Table of volume per atom and band gap for crystals of space group Cm that contain oxygen

For 12 crystals of space group Cm that contain oxygen, the table gives volume per atom and band gap as calculated with LDA in CP2K 2026.2. Mean atomic masses are taken from the formulas, not from the calculations.

```
crystal     mean atomic mass (u)  volume per atom (Å³)  band gap (eV)
CdSnO3                      55.8                  12.2           0.28
Mg2Zn2CdO5                  37.2                  12.4           1.01
Zn5CdO6                     44.6                  12.1           0.28
ScIn3O6                     48.5                  12.6           1.81
Zn3CdHg2O6                  67.1                  13.7           0.00
ZnSnO2                      54.0                  15.5           1.38
Zn5Ge3O8                    42.0                  12.1           0.45
ScAlO3                      24.0                  10.4           3.10
Zn2GaIn3O8                  48.1                  12.1           0.79
SiGePb2O6                   61.1                  13.7           0.00
Mg2GeSnO4                   38.0                  12.1           0.80
ScGaO3                      32.5                  10.9           2.90
```

Crystals with a higher mean atomic mass mostly have a smaller band gap. One exception is ZnSnO2. Its mean atomic mass is higher than that of Zn5Ge3O8, 54.0 u against 42.0 u, but its band gap is larger, 1.38 eV against 0.45 eV. Averaged over the 3 crystals that contain scandium, the band gap is 2.60 eV, against 0.55 eV for the others. The calculations do not settle whether these crystals can be made, and some of them have never existed outside paper.